The table lists the volume per atom, shear modulus and lattice parameter b of 14 crystals of space group P1, calculated with GFN1-xTB in tblite 0.8.0. Unlike the other columns, the mean atomic mass comes from the formula alone.

<table>
<tr><th>crystal</th><th>mean atomic mass (u)</th><th>volume per atom (Å³)</th><th>shear modulus (GPa)</th><th>b (Å)</th></tr>
<tr><td>Si10GeSnC8</td><td>28</td><td>13.40</td><td>89</td><td>5.7610</td></tr>
<tr><td>HfSi4GeN8</td><td>34</td><td>11.28</td><td>54</td><td>5.9279</td></tr>
<tr><td>Sc2Al6Ga3InP12</td><td>39</td><td>21.73</td><td>27</td><td>7.8719</td></tr>
<tr><td>Al3Ga3AsP5</td><td>43</td><td>21.99</td><td>36</td><td>6.8554</td></tr>
<tr><td>HfSi4PbN8</td><td>44</td><td>12.08</td><td>49</td><td>6.0326</td></tr>
<tr><td>Al2Ga3InP6</td><td>47</td><td>22.53</td><td>36</td><td>6.9147</td></tr>
<tr><td>Al6Ga4In2As3P9</td><td>49</td><td>22.54</td><td>31</td><td>7.9787</td></tr>
<tr><td>Co2Ni2Si3Ge</td><td>49</td><td>12.88</td><td>51</td><td>6.1565</td></tr>
<tr><td>Al3Ga2InAs3P3</td><td>54</td><td>22.65</td><td>27</td><td>7.9904</td></tr>
<tr><td>AlGa3In2AsP5</td><td>58</td><td>23.26</td><td>33</td><td>5.7203</td></tr>
<tr><td>AlGa6InAs4P4</td><td>61</td><td>23.11</td><td>32</td><td>8.0592</td></tr>
<tr><td>AlGa4InAs3P3</td><td>62</td><td>23.11</td><td>32</td><td>6.9721</td></tr>
<tr><td>AlGa3In2As3P3</td><td>65</td><td>23.47</td><td>29</td><td>5.7334</td></tr>
<tr><td>TaW2MoS8</td><td>75</td><td>16.73</td><td>34</td><td>6.4031</td></tr>
</table>

The mean shear modulus is 65 GPa among the 3 crystals that contain germanium and 33 GPa among the rest. Volume per atom and shear modulus tend to move in opposite directions, a larger volume per atom mostly paired with a lower shear modulus. One exception is AlGa3In2AsP5. Its volume per atom is larger than that of Sc2Al6Ga3InP12, 23.26 Å³ against 21.73 Å³, but its shear modulus is higher, 33 GPa against 27 GPa.